**Calculated bulk modulus, Poisson's ratio and Debye temperature for crystals of space group Fmm2**

For 16 crystals of space group Fmm2, the bulk modulus, Poisson's ratio and Debye temperature given below were calculated with PET-MAD-S 1.6 using UPET.

```
crystal,bulk modulus (GPa),Poisson's ratio,elastic Debye temperature (K)
TaWMoSi6,179.19,0.1563,593.2
Cu12SiGeSn2,120.02,0.3387,316.0
Si3Ge,77.11,0.2655,449.4
W10Si5Ge,249.92,0.2831,399.3
Pb2SeS3,50.01,0.2953,216.4
V3GeTe5Se,84.51,0.2499,312.7
ZnCd3Te2Se2,44.38,0.3290,187.4
Zn2AlAgSe2S2,63.30,0.3320,271.9
Th3LaZn2,55.50,0.3466,154.6
ZrHfTa2Si2,150.38,0.2461,369.2
ZnCu2PbSe2S2,62.77,0.3332,239.4
W4Mo3,209.76,0.2702,359.8
Al2GaBN4,221.33,0.2620,855.8
PtRu7,268.12,0.2786,442.5
Ga2In2SbP3,62.87,0.2659,303.5
GaIn3Sb2As2,50.10,0.2869,225.5
```

A higher Debye temperature tends to go with a higher bulk modulus in this table. Si3Ge and W4Mo3 go against this tendency: Si3Ge has the higher Debye temperature (449.4 K against 359.8 K), yet its bulk modulus, 77.11 GPa, is lower than that of W4Mo3, 209.76 GPa.